### The change in volume per atom, density of states near the Fermi level and distance to the site's neighbours of point defects in crystals that contain platinum

In this table you will find 13 point defects in crystals that contain platinum. I computed their change in volume per atom, density of states near the Fermi level and distance to the site's neighbours with r2SCAN, running VASP.

<table>
<tr><th>crystal</th><th>crystal structure</th><th>defect</th><th>change in volume (%)</th><th>DOS within 0.4 eV of the Fermi level (states/eV per atom)</th><th>mean distance to neighbours (Å)</th></tr>
<tr><td>In2Pt</td><td>antifluorite</td><td>Ga-doped, cell of 24 atoms</td><td>−1.207</td><td>0.402</td><td>2.6837</td></tr>
<tr><td>Pt3Pb</td><td>Cu3Au type</td><td>Sb-doped, cell of 32 atoms</td><td>−0.417</td><td>0.327</td><td>2.8564</td></tr>
<tr><td>PtIrSiGe</td><td>Pm</td><td>25% Zn, −1.5% biaxial strain in the (001) plane</td><td>−0.312</td><td>0.258</td><td>2.6773</td></tr>
<tr><td>Pt2Rh</td><td>CdI2 type</td><td>25% Pd, +1.5% biaxial strain in the (0001) plane</td><td>0.354</td><td>1.549</td><td>2.7796</td></tr>
<tr><td>AlPt3</td><td>Cu3Au type</td><td>Ge-doped, cell of 32 atoms</td><td>0.372</td><td>0.552</td><td>2.7758</td></tr>
<tr><td>Pt4Si3Ge</td><td>P2_1/m</td><td>6.25% Ag</td><td>0.749</td><td>0.264</td><td>2.7460</td></tr>
<tr><td>PtSb2</td><td>Pa-3</td><td>6.25% Pb</td><td>0.791</td><td>0.233</td><td>2.7952</td></tr>
<tr><td>Al2Pt</td><td>antifluorite</td><td>Ag-doped, cell of 24 atoms</td><td>0.958</td><td>0.365</td><td>2.6355</td></tr>
<tr><td>In2Pt8As</td><td>P4/mmm</td><td>12.5% Ag</td><td>1.007</td><td>0.275</td><td>2.8631</td></tr>
<tr><td>NiPt3Si4</td><td>Pm</td><td>6.25% As</td><td>1.052</td><td>0.276</td><td>2.6346</td></tr>
<tr><td>Al4CuPt</td><td>I422</td><td>In-doped, cell of 24 atoms</td><td>1.970</td><td>0.334</td><td>3.0439</td></tr>
<tr><td>PdPtSi2</td><td>P2_1/m</td><td>25% Ge</td><td>2.297</td><td>0.248</td><td>2.6610</td></tr>
<tr><td>Pd4Pt2Si3</td><td>Amm2</td><td>8.33% Sb</td><td>2.516</td><td>0.181</td><td>2.6412</td></tr>
</table>

- Of the crystals in the table, In-doped Al4CuPt has the largest distance to the site's neighbours (3.0439 Å) and NiPt3Si4 with 6.25% As the smallest (2.6346 Å).
- A plot of distance to the site's neighbours against change in volume per atom for these crystals would show no clear trend.
- The 5 crystals that contain silicon have a mean distance to the site's neighbours of 2.6720 Å, the others one of 2.8041 Å.